**Calculated distance to the site's neighbours and change in volume per atom for a set of germanium-doped crystals**

Using PBE within Quantum ESPRESSO, we calculated the distance to the site's neighbours and change in volume per atom of 16 germanium-doped crystals. The results are collected in the table.

```
crystal,crystal structure,defect,mean distance to neighbours (Å),change in volume (%)
In,fcc,"Ge-doped, cell of 27 atoms",3.308,-1.06
AlMo6Si,Pm-3,"Ge-doped, cell of 32 atoms",2.779,0.41
Cu4SbAs,P4mm,"Ge-doped, cell of 24 atoms",2.670,-0.28
WSi2,I4/mmm,"Ge-doped, cell of 27 atoms",2.659,0.70
AlOs2W,Heusler,"Ge-doped, cell of 32 atoms",2.633,0.39
RuSbAs,Pmn2_1,"Ge-doped, −1% biaxial strain in the (010) plane, cell of 24 atoms",2.558,0.05
HfCrCN,Cm,"Ge-doped, cell of 32 atoms",2.492,3.37
Al5As4P,R3m,"Ge-doped, cell of 40 atoms",2.491,0.90
ScAl2InN4,Pm,"Ge-doped, cell of 32 atoms",2.447,4.95
TiFeO3,R3c,"Ge-doped, cell of 40 atoms",2.224,1.87
Li2NbMn3O8,C2/m,"Ge-doped, cell of 28 atoms",1.968,0.60
Al2InN3,P3m1,"Ge-doped, cell of 36 atoms",1.941,1.25
GaAlN2,Pmc2_1,"Ge-doped, cell of 32 atoms",1.931,1.91
MgSiO3,Imm2,"Ge-doped, cell of 30 atoms",1.900,2.32
Y2Si3N4O3,P-42_1m,"Ge-doped, cell of 48 atoms",1.846,1.01
NbPO5,P4/nmm,"Ge-doped, cell of 28 atoms",1.744,1.91
```

The change in volume per atom generally runs counter to the distance to the site's neighbours, being smaller in crystals whose distance to the site's neighbours is larger. This tendency is not without exceptions. Although Ge-doped HfCrCN has the larger distance to the site's neighbours (2.492 Å against 1.846 Å for Ge-doped Y2Si3N4O3), its change in volume per atom of 3.37 % is larger than that of Ge-doped Y2Si3N4O3, 1.01 %.

Ge-doped Al5As4P and Ge-doped ScAl2InN4 are almost identical in distance to the site's neighbours, with 2.491 Å and 2.447 Å, but differ markedly in change in volume per atom: 0.90 % against 4.95 %. The mean distance to the site's neighbours is 1.936 Å for the 5 crystals that contain oxygen and 2.537 Å for all others.